### Table of maximum shift of a host atom, outward shift of the neighbours, defect formation energy and gap between filled and empty levels for point defects in crystals that contain selenium

We computed the maximum shift of a host atom, outward shift of the neighbours, defect formation energy and gap between filled and empty levels of 19 point defects in crystals that contain selenium with PBE+D3(BJ) in GPAW. The values are listed below.

```
crystal,crystal structure,defect,max. shift of a host atom (Å),mean outward shift of neighbours (Å),defect formation energy (eV),gap between filled and empty levels (eV)
ZrHfSe4,P-3m1,"Hf-on-Zr antisite, +1.5% biaxial strain in the (0001) plane, cell of 24 atoms",0.013,-0.013,0.06,0.17
Sn3Se5S,P3m1,"S-on-Se antisite (site 2 of 5), cell of 36 atoms",0.037,-0.023,-0.28,0.52
Ga4TeSe3,P3m1,"Se-on-Te antisite, cell of 32 atoms",0.053,-0.053,-0.67,0.48
Mo2SeS3,P3m1,"Se vacancy, cell of 23 atoms",0.055,-0.044,2.76,0.21
TiSnSe3S,P3m1,"Se-on-S antisite, cell of 24 atoms",0.058,0.037,0.38,0.03
GaInTeSe,P3m1,"Se-on-Te antisite (next to 3 Ga), cell of 32 atoms",0.066,-0.065,-0.42,0.19
W3MoSe3S5,Cm,"S vacancy (site 3 of 5), cell of 23 atoms",0.072,-0.046,3.48,0.57
W2SeS3,P3m1,"Se vacancy, cell of 23 atoms",0.081,-0.064,2.78,0.44
W3MoSe8,P-6m2,"Se vacancy (site 1 of 4), cell of 35 atoms",0.087,-0.077,3.18,0.66
W2MoSe2S4,P3m1,"Se vacancy (site 1 of 2), cell of 35 atoms",0.087,-0.082,2.80,0.20
Mo4Te2Se3S3,Pm,"Se vacancy (site 1 of 3), cell of 23 atoms",0.090,-0.029,2.99,0.00
Al2Se2BrCl,Pmm2,"Se-on-Cl antisite, −1.2% biaxial strain in the (001) plane, cell of 24 atoms",0.126,-0.118,2.06,0.00
WMoSe4,P-6m2,"Se-on-W antisite, cell of 24 atoms",0.152,0.079,4.83,0.00
Al4Se3S,P3m1,"S vacancy, cell of 31 atoms",0.179,-0.178,4.02,0.70
Mo4Se7S,Pm,"Se-on-Mo antisite (site 1 of 4), cell of 24 atoms",0.200,0.093,5.27,0.00
SnSe2,CdI2 type,"Sn-on-Se antisite, cell of 27 atoms",0.219,-0.018,2.53,0.00
TiSnSeS3,P3m1,"S vacancy (site 1 of 3), cell of 23 atoms",0.290,0.285,2.49,0.00
Ga2SeS,R3m,"S vacancy, cell of 51 atoms",0.294,-0.259,3.22,0.73
Hf5SeS9,P3m1,"S vacancy (site 8 of 9), cell of 44 atoms",0.336,0.317,4.13,0.00
```

The largest outward shift of the neighbours in the table belongs to the S vacancy in Hf5SeS9, with 0.317 Å, and the smallest outward shift of the neighbours to the S vacancy in Ga2SeS, with -0.259 Å. In most cases, a larger outward shift of the neighbours goes together with a smaller gap between filled and empty levels.

A comparison of the S-on-Se antisite in Sn3Se5S with the Se-on-Cl antisite in Al2Se2BrCl runs against this tendency: the S-on-Se antisite in Sn3Se5S has a larger outward shift of the neighbours (-0.023 Å against -0.118 Å), and yet its gap between filled and empty levels, 0.52 eV, is larger than the 0.00 eV of the Se-on-Cl antisite in Al2Se2BrCl. If the table is split into the 3 crystals that contain gallium and the others, the mean outward shift of the neighbours is -0.126 Å for the first group and 0.007 Å for the second.

The defects are neutral, and their energies refer to atoms exchanged with the pure elements.